How crystals of space group C2/c compare in volume per atom and formation energy

Calculations with PBE+U in VASP 6.6.1 supply the volume per atom and formation energy of 13 crystals of space group C2/c, which the following table sets side by side. One column, the mean atomic mass, stands apart: the formula determines it, not the calculations.

| crystal | volume per atom (Å³) | formation energy (eV/atom) | mean atomic mass (u) |
|---|---|---|---|
| MnCrF5 | 13.65 | −3.007 | 28.85 |
| CaFeCuF7 | 13.83 | −2.849 | 29.25 |
| K4V2O5 | 19.60 | −2.000 | 30.75 |
| SrCa3CrO6 | 13.52 | −2.922 | 32.35 |
| NaFe2SnF9 | 13.90 | −2.705 | 32.64 |
| V2AgF7 | 14.31 | −2.833 | 34.27 |
| Sr3NiSi2O8 | 13.12 | −3.099 | 36.12 |
| CrNiAgF6 | 15.42 | −2.359 | 36.95 |
| NiCu2As2O7 | 14.39 | −1.285 | 37.30 |
| Sr3MnRhO6 | 13.87 | −2.503 | 46.97 |
| Gd2Zn2O5 | 13.93 | −2.781 | 58.36 |
| Cs4Ni2O5 | 22.75 | −1.280 | 66.27 |
| SmVPb2O6 | 14.31 | −2.349 | 71.17 |

Cs4Ni2O5 has the largest volume per atom in the table, 22.75 Å³, while Sr3NiSi2O8 has the smallest, 13.12 Å³. Where the volume per atom is larger, the formation energy tends to be higher too. Compare V2AgF7 with Sr3MnRhO6. The volume per atom is larger for V2AgF7, 14.31 Å³ against 13.87 Å³, and still the formation energy of V2AgF7 is lower: −2.833 eV/atom against −2.503 eV/atom. V2AgF7 and NiCu2As2O7 have nearly the same volume per atom, 14.31 Å³ and 14.39 Å³, but clearly different formation energies, −2.833 eV/atom and −1.285 eV/atom.

Calculations like these say nothing about whether each crystal can be made, and some of the crystals are purely theoretical.